Table of elastic constant C11, Young's modulus and volume per atom: crystals of space group P3m1

This table holds elastic constant C11, Young's modulus and volume per atom of 13 crystals of space group P3m1. Each value is a MACE-MPA-0 result from MACE.

<table>
<tr><th>crystal</th><th>C11 (GPa)</th><th>Young's modulus (GPa)</th><th>volume per atom (Å³)</th></tr>
<tr><td>NiIr2Ru</td><td>581.62</td><td>378.80</td><td>13.55</td></tr>
<tr><td>Ta2VMoC2</td><td>492.15</td><td>309.44</td><td>12.83</td></tr>
<tr><td>Co2PtRh</td><td>388.83</td><td>235.08</td><td>13.30</td></tr>
<tr><td>ZrTiMoN3</td><td>355.01</td><td>259.97</td><td>10.78</td></tr>
<tr><td>HfTiRuN3</td><td>311.55</td><td>156.51</td><td>10.43</td></tr>
<tr><td>AlGa4InN6</td><td>293.91</td><td>229.37</td><td>12.17</td></tr>
<tr><td>NiPdSi</td><td>243.83</td><td>110.14</td><td>13.49</td></tr>
<tr><td>Si11C</td><td>155.16</td><td>118.29</td><td>18.86</td></tr>
<tr><td>Al3Ga3AsP5</td><td>142.84</td><td>108.72</td><td>21.33</td></tr>
<tr><td>NiCuSn2</td><td>124.04</td><td>91.96</td><td>18.43</td></tr>
<tr><td>LiGaSeS</td><td>115.22</td><td>66.41</td><td>18.11</td></tr>
<tr><td>MgZn2S3</td><td>107.54</td><td>67.74</td><td>21.23</td></tr>
<tr><td>AlInBAs3</td><td>104.74</td><td>68.53</td><td>22.32</td></tr>
</table>

As a rule, where the Young's modulus is higher, the elastic constant C11 is higher too. Against the trend, AlInBAs3 has a higher Young's modulus than LiGaSeS, 68.53 GPa against 66.41 GPa, and an elastic constant C11 that is lower, 104.74 GPa against 115.22 GPa. Of all entries, NiIr2Ru shows the highest elastic constant C11 (581.62 GPa) and AlInBAs3 the lowest (104.74 GPa).